Here we look at 11 crystals that contain arsenic. Their longitudinal speed of sound and band gap were calculated with r2SCAN, using the unnamed plane-wave code, and are given in the table.

| crystal | structure | longitudinal speed of sound (km/s) | band gap (eV) |
|---|---|---|---|
| Li5TiAs2N | P4/mmm | 6.41 | 0.00 |
| AlAs | zinc blende | 6.06 | 1.81 |
| Al2In2Sb3As | Amm2 | 4.28 | 0.22 |
| ThAs | CsCl type | 3.78 | 0.00 |
| Ca3GeAs | Pm-3m | 4.84 | 0.00 |
| AlB2SbAsP | Cm | 6.82 | 0.57 |
| Al2InSbAs2 | P3m1 | 4.79 | 0.16 |
| OsAs2 | Pnnm | 5.71 | 0.81 |
| In2AsP | Pm | 4.51 | 0.48 |
| Fe3As | Cu3Au type | 5.59 | 0.00 |
| MoAs | NiAs type | 6.36 | 0.00 |

We looked for a link between the band gap and the longitudinal speed of sound, but in this table there is no clear one. We split the table into the 4 crystals that contain aluminium and the others. The mean band gap is 0.69 eV for the first group and 0.18 eV for the second.